Calculations with HSE06@PBE in GPAW 26.7.0 supplied the ionisation energy, minimum direct gap and electron affinity shown for the 12 films with (10-10) faces in this table. All structures were first relaxed with LDA, and the properties were then calculated on those geometries.

```
crystal           crystal structure                    film  ionisation energy (eV)  minimum direct gap (eV)  electron affinity (eV)
Al2GaInO6(10-10)              P-3m1                   8.2 Å                     7.2                    3.500                     3.8
AlInS3(10-10)              P6_3/mmc                   6.8 Å                     6.5                    2.062                     4.5
GaAs(10-10)                wurtzite                   3.4 Å                     5.7                    2.660                     3.1
ZnS(10-10)                   P6_3mc                   4.3 Å                     5.6                    1.869                     3.7
SiC(10-10)                   P6_3mc         8.0 Å, H-capped                     5.7                    3.785                     1.9
GaInO3(10-10)              P6_3/mmc                   8.6 Å                     7.3                    2.993                     4.5
InP(10-10)                 wurtzite                   7.1 Å                     5.5                    1.931                     3.6
GaP(10-10)                 wurtzite                   6.6 Å                     5.7                    2.390                     3.6
Al4As3N(10-10)                    –  14 Å, N at the surface                     5.1                    1.705                     3.4
SiGe3(10-10)                 P6_3mc         6.8 Å, H-capped                     4.9                    1.824                     3.2
K2BrCl(10-10)                  R-3m                   3.8 Å                     6.3                    4.439                     1.9
AlN(10-10)                 wurtzite                   5.4 Å                     6.5                    3.922                     2.7
```

On the whole, the ionisation energy follows the minimum direct gap. Where the minimum direct gap is larger, the ionisation energy is usually higher too. Compare K2BrCl(10-10) with GaInO3(10-10). The former has the larger minimum direct gap, 4.439 eV against 2.993 eV, but its ionisation energy is lower, 6.3 eV against 7.3 eV. At 4.439 eV, the minimum direct gap of K2BrCl(10-10) is the largest listed, whereas that of Al4As3N(10-10), at 1.705 eV, is the smallest.